Here I collect 8 crystals that contain oxygen together with their density and band gap. All values come from my own rVV10 calculations in the unnamed code.

```
crystal               density (g/cm³)  band gap (eV)
H8C16O3 (P2_12_12_1)             1.56            2.8
RuC3Br2O3 (C2/m)                 3.30            2.0
SiO2 (fluorite)                  4.09            1.5
SnO (wurtzite)                   5.41            1.2
CrAlCl2O2 (Pmm2)                 3.23            1.2
CdCu2SnO4 (P4mm)                 6.01            0.0
ZnCuO2 (Pmma)                    5.01            0.0
ZnHgSn2O4 (P4/nmm)               7.12            0.0
```

If we sort the table by density, H8C16O3 comes at one end with 1.56 g/cm³ and ZnHgSn2O4 at the other with 7.12 g/cm³. Where the band gap is larger, the density is mostly lower.

Not every pair fits. For SiO2 and CrAlCl2O2 the band gap is 1.5 eV and 1.2 eV, the density 4.09 g/cm³ and 3.23 g/cm³, so SiO2 has the higher density in spite of its larger band gap. Splitting the table into the 3 crystals that contain tin and the rest, I find mean values of density of 6.18 g/cm³ and 3.44 g/cm³.